Ionisation energy, minimum direct gap and electron affinity of films that contain arsenic

Using VASP 6.6.1 at the BLYP level, we have calculated the ionisation energy, minimum direct gap and electron affinity of 6 films that contain arsenic, and the table below sets them side by side. The crystal structures used here had been relaxed beforehand with PBEsol.

<table>
<tr><th>crystal</th><th>crystal structure</th><th>film</th><th>ionisation energy (eV)</th><th>minimum direct gap (eV)</th><th>electron affinity (eV)</th></tr>
<tr><td>BiAsO4(001)</td><td>I4_1/a</td><td>11.6 Å</td><td>7.106</td><td>2.805</td><td>4.489</td></tr>
<tr><td>AlAs(110)</td><td>–</td><td>8 Å, As at the surface</td><td>5.155</td><td>1.808</td><td>3.884</td></tr>
<tr><td>Al2AsP(110)</td><td>–</td><td>8 Å, P at the surface</td><td>5.313</td><td>1.802</td><td>3.946</td></tr>
<tr><td>In2AsP(11-20)</td><td>P3m1</td><td>6.3 Å</td><td>5.071</td><td>1.313</td><td>3.962</td></tr>
<tr><td>Al2SbAs(110)</td><td>–</td><td>8 Å, Sb at the surface</td><td>4.490</td><td>1.116</td><td>3.844</td></tr>
<tr><td>ZnSnSbAs(11-20)</td><td>R3m</td><td>10.6 Å</td><td>4.570</td><td>0.408</td><td>4.185</td></tr>
</table>

In most cases, a crystal with a larger minimum direct gap also has a higher ionisation energy, though this should be read as a tendency rather than a strict rule. The tendency does not hold for AlAs(110) and Al2AsP(110). With a larger minimum direct gap (1.808 eV against 1.802 eV), AlAs(110) still has a lower ionisation energy (5.155 eV against 5.313 eV). Of the crystals in the table, BiAsO4(001) has the largest minimum direct gap, 2.805 eV, and ZnSnSbAs(11-20) the smallest, 0.408 eV.